Densities of states near the Fermi level of crystals that contain cobalt

For 17 crystals that contain cobalt, the densities of states near the Fermi level were calculated with AM05. The calculations were run in SIESTA 5.4.2, and the results are collected in the table. Prior to these calculations, the structures were relaxed with PBEsol. The mean atomic mass column is obtained from the formula alone, not from the calculations.

\begin{tabular}{lrrr}
\hline
crystal & structure & mean atomic mass (u) & DOS within 0.2 eV of the Fermi level (states/eV per atom) \\
\hline
KScCo2O6 & P4/mmm & 29.79 & 0.58 \\
CoSi2 & fluorite & 38.37 & 0.34 \\
CoCuSi2 & Pmc2\_1 & 44.66 & 0.30 \\
V2CoNiSi2 & P-4m2 & 45.95 & 1.07 \\
Al2CoRh & P4/mmm & 53.95 & 0.42 \\
Ti3Co3SiGe2 & P-62m & 54.86 & 0.84 \\
CoCu & R-3m & 61.24 & 1.02 \\
YCo5 & P6/mmm & 63.93 & 1.60 \\
CoGe & CsCl type & 65.78 & 0.87 \\
Co5Pd & P4/mmm & 66.85 & 1.13 \\
Co2Ni5Pt & P4/mmm & 75.80 & 1.46 \\
LaCo2Ge2 & I4/mmm & 80.41 & 0.88 \\
CoNiW2Si2 & R-3m & 90.25 & 0.64 \\
FeCo2Pt & Pmm2 & 92.20 & 0.91 \\
CoPdPt2Si2Ge2 & Pm & 94.62 & 0.30 \\
CoPt & Pmma & 127.01 & 1.04 \\
Ta2Co & I4/mcm & 140.28 & 0.83 \\
\hline
\end{tabular}

When the mean atomic mass and the density of states near the Fermi level are compared across the table, no consistent relation is found. A mean density of states near the Fermi level of 0.58 states/eV per atom is found for the 6 crystals that contain silicon, compared with 0.98 states/eV per atom for the rest.